We ran PET-OMAD-S calculations in UPET on 19 films with (001) faces and collected their mean nearest-neighbour distance and surface energy in the table below.

```
crystal       crystal structure    film  mean nearest-neighbour distance (Å)  surface energy (J/m²)
MgO(001)              rock salt   6.3 Å                                2.099                   0.99
Nb(001)                     bcc   4.9 Å                                2.734                   2.37
Mg(001)                     fcc   6.8 Å                                3.146                   0.73
CuAgSn(001)              I4/mmm  19.9 Å                                2.666                   0.73
NiSi(001)                 P2_13   6.8 Å                                2.306                   1.02
PtP2(001)                  Pa-3   5.7 Å                                2.211                   1.43
W2MoSi6(001)               C222  19.8 Å                                2.516                   1.89
MgS(001)              rock salt   7.8 Å                                2.542                   0.47
ZrHfN2(001)            I4_1/amd   9.0 Å                                2.194                   1.43
Cu2Sb(001)               P4/nmm  18.5 Å                                2.560                   0.50
ZrO2(001)                P2_1/c   7.8 Å                                1.995                   1.44
ZrNF(001)                P2_1/c  10.6 Å                                2.073                   2.14
IrMo(001)                  Pmma   4.8 Å                                2.634                   2.61
TiGe2O6(001)                 C2   5.8 Å                                1.719                   1.40
ScN(001)              rock salt  15.8 Å                                2.199                   1.36
SnF2(001)              P4_12_12   6.2 Å                                2.161                   0.38
HfN(001)              rock salt  11.3 Å                                2.211                   1.45
HfTiSi4(001)               P2/c   8.4 Å                                2.517                   2.28
Te(001)                   Pm-3m   9.6 Å                                3.000                   0.09
```

In this table, the surface energy and the mean nearest-neighbour distance show no clear relation to each other. Of all the entries, IrMo(001) has the highest surface energy, at 2.61 J/m², and Te(001) has the lowest, at 0.09 J/m². The 3 crystals that contain magnesium have a mean surface energy of 0.73 J/m². The others average 1.41 J/m².